A look at band gap and volume per atom in crystals of four elements

None of the values below were measured. The band gap and volume per atom of these 8 crystals of four elements were calculated with r2SCAN in the unnamed code.

| crystal | structure | band gap (eV) | volume per atom (Å³) |
|---|---|---|---|
| BaMgCd4Sb4 | P2/m | 0.000 | 29.9 |
| AgTeCN | R3m | 2.011 | 29.5 |
| K2Na2Cl2O | I4/mmm | 1.627 | 26.3 |
| NaMg2Ta3O10 | P4/mmm | 2.013 | 13.8 |
| LaTiNO2 | Pmma | 1.135 | 12.3 |
| LiInSnO4 | Pmc2_1 | 2.720 | 12.1 |
| Sr2GaOsO6 | Fm-3m | 0.736 | 12.0 |
| HfNbW2O8 | P2/m | 0.000 | 11.7 |

As for band gap and volume per atom, the table gives no sign that one tracks the other. Looking at volume per atom alone, BaMgCd4Sb4 leads with 29.9 Å³, and HfNbW2O8 trails with 11.7 Å³.